For 9 crystals that contain indium the table gives minimum direct gap and effective hole mass. The numbers were calculated with GLLB-SC, run in GPAW 26.7.0. Before these calculations, the structures had been relaxed with PBE. No calculation is needed for the mean atomic mass, since the formula fixes it.

```
crystal            minimum direct gap (eV)  mean atomic mass (u)  hole mass (mₑ)
Al3InSb4 (Amm2)                      1.347                 85.35           0.155
Al5InSb6 (P31m)                      1.542                 81.69           0.217
AlIn2As3 (I-4m2)                     0.655                 80.23           0.093
GaInN2 (Pmn2_1)                      1.018                 53.14           0.255
YScIn2N4 (Fmmm)                      2.365                 52.44           0.601
AlGa3In2N6 (Cm)                      1.975                 45.82           0.459
Ga5InN6 (Cm)                         2.084                 45.62           0.497
ScInCu2O4 (P-31m)                    2.726                 43.86           2.518
ScInCu2O4 (P-3m1)                    2.546                 43.86           2.873
```

Crystals with a larger effective hole mass tend to have a larger minimum direct gap as well, though not in every case. Take GaInN2 and Al3InSb4: the effective hole mass is larger for GaInN2 (0.255 mₑ against 0.155 mₑ), but the minimum direct gap is smaller (1.018 eV against 1.347 eV). The largest effective hole mass belongs to ScInCu2O4 (P-3m1), at 2.873 mₑ, and the smallest effective hole mass to AlIn2As3, at 0.093 mₑ.